### Crystals that contain titanium: formation energy, density of states near the Fermi level, density and volume per atom

We calculated the formation energy, density of states near the Fermi level, density and volume per atom of 15 crystals that contain titanium with PW91. The calculations used SIESTA 5.4.2. The table gives the results. These calculations do not show whether all of these crystals can be made. Some exist only on paper.

```
crystal      structure  formation energy (eV/atom)  DOS within 0.2 eV of the Fermi level (states/eV per atom)  density (g/cm³)  volume per atom (Å³)
TiAg         CsCl type                        0.11                                                        0.9              7.3                17.647
Ti2V             P-6m2                        0.09                                                        1.5              5.1                15.960
Ti2P4Te          P-6m2                        0.01                                                        0.5              3.3                25.061
Ti2P4S           P-6m2                       −0.18                                                        0.7              2.7                22.075
TiCoSi2Ge2         R3m                       −0.22                                                        0.4              5.4                15.937
TiNbAl4           Amm2                       −0.34                                                        0.6              4.2                16.482
TiRu              R-3m                       −0.35                                                        0.8              8.2                15.158
TiWSi4            F222                       −0.40                                                        0.3              6.8                14.017
TiVSi4            F222                       −0.48                                                        0.3              4.3                13.577
TiIrRu2Si4          Pm                       −0.48                                                        0.4              8.2                14.039
Ti3Ir3Si2Ge        P-6                       −0.88                                                        0.8             10.4                15.050
TiNbCN             R3m                       −1.26                                                        0.4              6.6                10.569
Ti3VC2N2            Cm                       −1.36                                                        0.4              5.3                 9.676
TiNbN2            R-3m                       −1.64                                                        0.4              6.8                10.275
KTiO3             P4mm                       −2.47                                                        0.5              2.9                15.234
```

Ti2P4Te has the largest volume per atom, 25.061 Å³. Ti3VC2N2 has the smallest volume per atom, 9.676 Å³. Crystals with a higher formation energy tend to have a larger volume per atom. TiVSi4 and KTiO3 go against this trend. The formation energy of TiVSi4 is higher (−0.48 eV/atom against −2.47 eV/atom). Yet its volume per atom is smaller: 13.577 Å³ against 15.234 Å³. The 3 crystals that contain nitrogen have a mean volume per atom of 10.173 Å³. The others have a mean of 16.686 Å³.